The table lists the mean nearest-neighbour distance, electron affinity and ionisation energy of 6 films with (010) faces. All values were calculated with PBEsol in GPAW.

```
crystal,crystal structure,film,mean nearest-neighbour distance (Å),electron affinity (eV),ionisation energy (eV)
ZrHfS4(010),P2_1/c,12.5 Å,2.4587,5.51,6.421
TiO2(010),Pbca,9.2 Å,1.8499,5.31,7.920
NaNO2(010),Imm2,8.1 Å,1.5416,4.32,6.135
Ge3Te2S(010),Cm,6.1 Å,2.5442,4.29,4.742
Ge2Sb2Te5(010),Cm,12.0 Å,2.8008,4.16,4.571
LiAg2Br3(010),Cmmm,8.4 Å,2.7552,4.13,4.964
```

The mean nearest-neighbour distance is largest for Ge2Sb2Te5(010), 2.8008 Å, and smallest for NaNO2(010), 1.5416 Å. In most cases a larger mean nearest-neighbour distance goes with a lower ionisation energy. This is a tendency, not a law. Compare ZrHfS4(010) and NaNO2(010). The mean nearest-neighbour distance of ZrHfS4(010) is larger: 2.4587 Å against 1.5416 Å. But its ionisation energy is higher: 6.421 eV against 6.135 eV.